For 11 crystals that contain sodium, the band gaps were calculated with r2SCAN+D3(BJ) using GPAW, and the results are collected in the table below. The geometries used here were obtained from an earlier relaxation with PBE. The mean atomic mass column is taken from the formula rather than from the calculations.

| crystal | structure | band gap (eV) | mean atomic mass (u) |
|---|---|---|---|
| Na3PS4 | P-42_1c | 2.6 | 29 |
| NaCuO | half-Heusler | 0.0 | 34 |
| BaNaSrLiH6 | F-43m | 2.5 | 26 |
| NaAgO | half-Heusler | 0.0 | 49 |
| Ba3Na2SrLi2H12 | P-4m2 | 2.4 | 29 |
| NaCu2AuHg2I8 | F222 | 0.8 | 126 |
| NaHO | P2_1/m | 3.5 | 13 |
| NaLaSn2O6 | Fm-3m | 2.1 | 50 |
| NaCuO | P4/mmm | 0.7 | 34 |
| Na4Tl3Cd | P-4m2 | 0.0 | 102 |
| KNa2S3 | Amm2 | 1.4 | 30 |

The 3 crystals that contain hydrogen have a mean band gap of 2.8 eV, compared with 0.9 eV for the rest. As a rule, though not in every case, the mean atomic mass is lower where the band gap is larger. NaCu2AuHg2I8 and NaCuO (half-Heusler) go against this tendency. NaCu2AuHg2I8 has the larger band gap (0.8 eV against 0.0 eV), yet its mean atomic mass is higher (126 u against 34 u). Another such case is NaLaSn2O6. Its band gap is larger than that of NaCuO (P4/mmm) (2.1 eV and 0.7 eV respectively), yet its mean atomic mass is higher (50 u as opposed to 34 u).